**Substitution energy and distance to the site's neighbours of point defects in crystals that contain antimony**

For 10 point defects in crystals that contain antimony, the table gives the substitution energy and distance to the site's neighbours, as calculated with SevenNet-0 in SevenNet.

| crystal | crystal structure | defect | substitution energy (eV) | mean distance to neighbours (Å) |
|---|---|---|---|---|
| YbBiSb | Amm2 | Ge-doped, cell of 36 atoms | 0.457 | 3.47 |
| ScBiSb2Te3Se3 | – | Sn-doped, sheet, cell of 20 atoms | −0.329 | 3.08 |
| GaIn2Sb3 | P3m1 | Sn-doped, cell of 24 atoms | 0.293 | 2.90 |
| AlGa3In2Sb6 | Pmm2 | Te-doped, cell of 24 atoms | −0.384 | 2.86 |
| BiSbTe2Se | – | Ti-doped, sheet, cell of 20 atoms | −1.693 | 2.72 |
| CoSbS | Pmn2_1 | Bi-doped, cell of 24 atoms | 0.580 | 2.64 |
| Ga3SbAsP | P3m1 | Sn-doped, cell of 24 atoms | 0.412 | 2.61 |
| Al3In5Sb6P2 | Pm | Si-doped, cell of 32 atoms | 1.098 | 2.53 |
| Al4InSb5 | R3m | Si-doped, cell of 30 atoms | 0.759 | 2.49 |
| MgSb2O6 | P4_2/mnm | Cl-doped, cell of 36 atoms | 3.291 | 2.36 |

The substitution energy is highest for Cl-doped MgSb2O6 (3.291 eV) and lowest for Ti-doped BiSbTe2Se (−1.693 eV). In most cases, the crystal with the higher substitution energy has the smaller distance to the site's neighbours. Counterexample: Ge-doped YbBiSb and Ti-doped BiSbTe2Se. Substitution energy: 0.457 eV and −1.693 eV. Distance to the site's neighbours: 3.47 Å and 2.72 Å. So Ge-doped YbBiSb has the higher substitution energy and yet the larger distance to the site's neighbours. Mean substitution energy: −0.522 eV for the 3 crystals that contain bismuth, 0.864 eV for the rest.

Defects: neutral. Reference for exchanged atoms: the pure elements.